The following table gives the calculated lattice parameter c and volume per atom of 9 crystals of space group P4_2/nmc that contain boron. The calculations were carried out with PBE in VASP 6.6.1. The column of mean atomic masses is derived from the formulae and does not depend on the calculations.

```
crystal	c (Å)	mean atomic mass (u)	volume per atom (Å³)
DyCo4B4	6.972	49	9.7
YNi4B4	7.029	41	9.9
YCo4B4	6.974	41	9.7
LuCo4B4	6.913	50	9.5
ErFe4B4	6.933	48	9.7
GdCo4B4	7.005	48	9.8
DyNi4B4	7.025	49	9.9
ErCo4B4	6.947	50	9.6
TmCo4B4	6.935	50	9.6
```

As a rule, though not without exceptions, the crystals with the larger lattice parameters c are also those with the larger volumes per atom. An exception is provided by ErCo4B4 and ErFe4B4. The lattice parameter c is larger for ErCo4B4, at 6.947 Å compared with 6.933 Å, yet the volume per atom of ErCo4B4 is smaller, at 9.6 Å³ compared with 9.7 Å³. A mean lattice parameter c of 6.958 Å is obtained for the 6 crystals that contain cobalt, as compared with 6.996 Å for the others. The values of the lattice parameter c extend from 6.913 Å, obtained for LuCo4B4, up to 7.029 Å, obtained for YNi4B4.